The table below gives substitution energy and gap between filled and empty levels for 6 point defects in crystals that contain nickel. All values were obtained from PBEsol calculations carried out in the unnamed plane-wave code.

```
crystal  crystal structure                                                              defect  substitution energy (eV)  gap between filled and empty levels (eV)
NiF2                rutile  O-doped, −0.8% biaxial strain in the (001) plane, cell of 24 atoms                       1.6                                     0.154
NiCN2                 Cmcm                                           P-doped, cell of 32 atoms                       1.3                                     0.000
BaNiO2                Cmcm                                          Pt-doped, cell of 32 atoms                       1.1                                     0.211
GeNi2O4             spinel                                          In-doped, cell of 28 atoms                      -0.8                                     0.000
NiMoO4                P2/c                                          Ga-doped, cell of 24 atoms                      -2.5                                     0.000
MnNiF6                 R-3                                          Ti-doped, cell of 32 atoms                      -5.3                                     0.894
```

The data give no clear sign that the gap between filled and empty levels depends on the substitution energy. The values of the substitution energy span a range between Ti-doped MnNiF6, at -5.3 eV, and O-doped NiF2, at 1.6 eV. The defects are neutral, and their energies are given for atoms exchanged with the pure elements.